**Calculated mean nearest-neighbour distance, work function and density of states near the Fermi level of films that contain molybdenum**

For 14 films that contain molybdenum, the table gives mean nearest-neighbour distance, work function and density of states near the Fermi level as calculated with PBE in Quantum ESPRESSO 7.5.

```
crystal          crystal structure                     film  mean nearest-neighbour distance (Å)  work function (eV)  DOS within 0.2 eV of the Fermi level (states/eV per atom)
HfMoN2(11-20)                P-6m2                    5.5 Å                               2.1065               3.536                                                        0.3
Zr3MoN4(11-20)               P-6m2                    4.7 Å                               2.0750               3.608                                                        0.7
ZrHf2MoC4(010)                C2/m                    6.5 Å                               2.1133               3.639                                                        0.4
TiMo(100)                     Cmmm                   14.3 Å                               2.6370               3.654                                                        1.3
TiMo2N3(11-20)                   –   9 Å, Ti at the surface                               2.1011               3.740                                                        0.5
Nb2MoCN2(11-20)              P-6m2                    7.4 Å                               2.1189               4.124                                                        0.6
Mo5As4(110)                   I4/m                    6.8 Å                               2.5633               4.194                                                        0.9
W6Mo(11-20)                    R-3                    6.0 Å                               2.6116               4.455                                                        1.1
RuMoN2(11-20)             P6_3/mmc                    7.2 Å                               2.0453               4.601                                                        0.6
WMo3(110)                   P4/mmm                    9.0 Å                               2.6673               4.628                                                        0.9
Ti2Pt5Mo3(100)                   –  11 Å, Ti at the surface                               2.7125               4.666                                                        1.1
TaNb2Mo(010)                     –   9 Å, Ta at the surface                               2.7791               4.668                                                        1.0
MoP2(100)                     C2/m                    7.4 Å                               2.4201               4.670                                                        0.5
Pt5Re2Mo3(100)                   –  11 Å, Re at the surface                               2.6746               5.354                                                        0.8
```

At 1.3 states/eV per atom, the density of states near the Fermi level of TiMo(100) is the highest in the table. At 0.3 states/eV per atom, that of HfMoN2(11-20) is the lowest. As a rule, where the mean nearest-neighbour distance is larger, the density of states near the Fermi level is higher too. Compare ZrHf2MoC4(010) with RuMoN2(11-20): mean nearest-neighbour distance 2.1133 Å against 2.0453 Å, density of states near the Fermi level 0.4 states/eV per atom against 0.6 states/eV per atom. The mean nearest-neighbour distance of ZrHf2MoC4(010) is larger, and still its density of states near the Fermi level is lower.